### Calculated mean nearest-neighbour distance and density of crystals that contain yttrium

The table lists the mean nearest-neighbour distance and density of 14 crystals that contain yttrium, calculated with PET-OMat-S+D3(BJ) in UPET.

| crystal | structure | mean nearest-neighbour distance (Å) | density (g/cm³) |
|---|---|---|---|
| Y4Sb2S3 | P-43m | 2.806 | 3.9 |
| Y2Se3 | R-3m | 2.791 | 5.0 |
| YAlSe3 | Imma | 2.584 | 5.1 |
| Y3Sc2InN6 | P3m1 | 2.338 | 5.9 |
| Y2ScInN4 | I-4m2 | 2.313 | 6.2 |
| YScN2 | C2 | 2.281 | 5.2 |
| YAl2InN4 | P2/m | 2.136 | 6.0 |
| Y2GaInO6 | P-6m2 | 2.072 | 5.7 |
| Y2AlGaN4 | Cm | 1.993 | 4.7 |
| YNbO4 | P2/c | 1.989 | 5.5 |
| LuYAl2O6 | Fm-3m | 1.987 | 6.9 |
| Y3Al3InSbN8 | Pm | 1.984 | 5.2 |
| YAl2GaN4 | P3m1 | 1.947 | 4.5 |
| Y2VAlO7 | Cm | 1.838 | 3.9 |

No clear relation between the density and the mean nearest-neighbour distance is apparent in these data. The density of YAlSe3, 5.1 g/cm³, is close to that of Y3Al3InSbN8, 5.2 g/cm³. Their mean nearest-neighbour distances differ clearly: 2.584 Å against 1.984 Å.